# Crystals of space group C2/c, computed Poisson's ratio, longitudinal speed of sound and Debye temperature

Calculations with PET-OMat-S in UPET gave Poisson's ratio, longitudinal speed of sound and Debye temperature for 14 crystals of space group C2/c. The results are listed below.

```
crystal    Poisson's ratio  longitudinal speed of sound (km/s)  elastic Debye temperature (K)
Rb3GaP2              0.339                                2.59                         122.53
LiAgPtH2             0.320                                3.37                         258.14
BiO2                 0.281                                3.52                         261.73
PdAs2                0.307                                4.16                         266.95
Ba2MnO3              0.297                                4.36                         292.51
Pd3Ir                0.338                                4.52                         302.95
TaW2Mo               0.327                                4.93                         327.76
PtP2                 0.276                                5.08                         363.70
SrCoGe2O6            0.293                                5.58                         425.87
AlCuW2O8             0.291                                5.86                         476.14
V2S5                 0.229                                5.88                         436.96
Ta3NbN4              0.279                                6.61                         549.24
VWN2                 0.224                                7.58                         702.35
Fe4B3                0.246                                7.71                         722.60
```

The Poisson's ratio is highest for Rb3GaP2 (0.339) and lowest for VWN2 (0.224). Sorted by Poisson's ratio, the crystals show a mostly falling longitudinal speed of sound. A crystal with a higher Poisson's ratio usually has a lower longitudinal speed of sound. TaW2Mo does not follow this. Its Poisson's ratio is higher than that of BiO2, 0.327 against 0.281. Yet its longitudinal speed of sound is higher: 4.93 km/s against 3.52 km/s. BiO2 and Ta3NbN4 have nearly the same Poisson's ratio, 0.281 and 0.279. Their longitudinal speed of sound differs clearly: 3.52 km/s against 6.61 km/s.